### Values of mean nearest-neighbour distance and surface energy in films that contain indium

The table covers 15 films that contain indium. Their mean nearest-neighbour distance and surface energy were obtained from calculations with PET-OMat-S+D3(BJ) in UPET.

\begin{tabular}{lrrrr}
\hline
crystal & crystal structure & film & mean nearest-neighbour distance (Å) & surface energy (J/m²) \\
\hline
In2SbAs(11-20) & P3m1 & 8.9 Å & 2.6932 & 0.50 \\
GaInSb2(11-20) & R3m & 4.5 Å & 2.6885 & 0.50 \\
Al2Ga2InSb5(11-20) & R3m & 4.4 Å & 2.6560 & 0.57 \\
GaInBiAs(11-20) & R3m & 8.9 Å & 2.5851 & 0.55 \\
In2AsP(11-20) & R3m & 4.3 Å & 2.5445 & 0.61 \\
In3BiS6(010) & P2\_1/m & 5.8 Å & 2.4653 & 0.80 \\
InAgS2(110) & I-42d & 8.2 Å & 2.4519 & 0.56 \\
AlIn2AsP2(100) & Imm2 & 6.2 Å & 2.4386 & 0.89 \\
Ga2In3P5(100) & C2 & 9.0 Å & 2.4359 & 1.17 \\
AlInP2(100) & P-4m2 & 18.0 Å & 2.4231 & 0.95 \\
InCuSe2(110) & I-42d & 8.3 Å & 2.4211 & 0.56 \\
YSc3InN5(110) & I4mm & 4.6 Å & 2.1797 & 1.33 \\
Sc4InN5(110) & I4/mmm & 4.6 Å & 2.1562 & 1.47 \\
ScInN2(11-20) & P3m1 & 7.1 Å & 2.0669 & 1.76 \\
InCuO2(10-10) & R-3m & 3.8 Å & 1.8771 & 1.41 \\
\hline
\end{tabular}

Averaged over the 3 crystals that contain scandium, the surface energy is 1.52 J/m², against 0.76 J/m² for the rest. Across the table, the mean nearest-neighbour distance largely falls as the surface energy rises. Compare In3BiS6(010) and InCuSe2(110): surface energy 0.80 J/m² and 0.56 J/m², mean nearest-neighbour distance 2.4653 Å and 2.4211 Å. Despite the higher surface energy, In3BiS6(010) has the larger mean nearest-neighbour distance.